These are my MACE-MPA-0+D3(BJ) results from MACE 0.3.16 for 13 point defects in crystals that contain silicon, listing the outward shift of the neighbours and defect formation energy of each.

```
crystal     crystal structure                                             defect  mean outward shift of neighbours (Å)  defect formation energy (eV)
Hf2SiGeO8               I-4m2         O vacancy (next to 1 Ge), cell of 35 atoms                                 −0.39                         3.962
Si5SnC6                  P3m1                       Sn vacancy, cell of 47 atoms                                 −0.16                         2.591
Ba6SiGeO10              I-42m         O vacancy (next to 1 Si), cell of 35 atoms                                 −0.13                         6.150
SiSe2                    Ibam                       Se vacancy, cell of 35 atoms                                 −0.07                         1.888
FeSi                    P2_13                       Fe vacancy, cell of 31 atoms                                 −0.04                         0.380
SiGeN2O                    Cm                       Ge vacancy, cell of 29 atoms                                 −0.04                         9.136
HfSi2SnO8               I-4m2         Si vacancy (site 2 of 2), cell of 35 atoms                                  0.01                        14.293
SrCaSi                   Pnma                       Si vacancy, cell of 23 atoms                                  0.04                         2.441
SiSnC2                   P3m1         Sn vacancy (site 1 of 3), cell of 35 atoms                                  0.06                         4.055
SiGeSn2O8                Cmmm                       Sn vacancy, cell of 23 atoms                                  0.10                         9.769
ZrSiC2                   P3m1         C vacancy (next to 4 Zr), cell of 31 atoms                                  0.12                        −0.006
Mg4SiGeO8                P3m1  Ge-on-Mg antisite (site 1 of 2), cell of 28 atoms                                  0.16                         5.301
Zn4Si3GeN8                 P1         Si vacancy (site 2 of 3), cell of 31 atoms                                  0.19                        11.141
```

Of all the entries, the Si vacancy in HfSi2SnO8 comes out with the highest defect formation energy (14.293 eV), while the lowest defect formation energy belongs to the C vacancy in ZrSiC2 (−0.006 eV). I can't see any clear relation between the outward shift of the neighbours and the defect formation energy in this table. Taking only the 6 crystals that contain oxygen, the average defect formation energy is 8.102 eV. The remaining crystals average 3.213 eV.

These are neutral defects. Their energies are for atoms exchanged with the pure elements.